Results for crystals of three elements: shear modulus, minimum direct gap, elastic constant C12 and elastic constant C33

Below are the shear modulus, minimum direct gap, elastic constant C12 and elastic constant C33 of 11 crystals of three elements. All values were calculated with PBEsol in Quantum ESPRESSO.

\begin{tabular}{lrrrrr}
\hline
crystal & structure & shear modulus (GPa) & minimum direct gap (eV) & C12 (GPa) & C33 (GPa) \\
\hline
Sc2AlN3 & I4/mmm & 167 & 0.3 & 68 & 409.4 \\
GeSn3O8 & R-3 & 111 & 0.9 & 161 & 412.8 \\
NaPN2 & I-42d & 85 & 4.8 & 41 & 161.7 \\
GaCuO2 & P6\_3/mmc & 62 & 1.7 & 89 & 504.7 \\
LiTaSe2 & P6\_3/mmc & 53 & 1.5 & 42 & 111.1 \\
SrSb2O6 & P-31m & 47 & 3.2 & 105 & 101.2 \\
Ti2N2O & I4/mmm & 44 & 0.9 & 187 & 256.3 \\
NaSbSe2 & R-3m & 23 & 0.9 & 23 & 53.3 \\
SrCa2As2 & P-3m1 & 22 & 1.7 & 33 & 44.2 \\
BaBrF & P4/nmm & 19 & 4.7 & 27 & 55.1 \\
PbIF & P4/nmm & 12 & 1.8 & 21 & 13.9 \\
\hline
\end{tabular}

The shear modulus ranged from 12 GPa for PbIF to 167 GPa for Sc2AlN3. A higher elastic constant C33 tended to go with a higher shear modulus. GaCuO2 and Sc2AlN3 went against this. GaCuO2 had the higher elastic constant C33, 504.7 GPa against 409.4 GPa, but its shear modulus, 62 GPa, was lower than the 167 GPa of Sc2AlN3.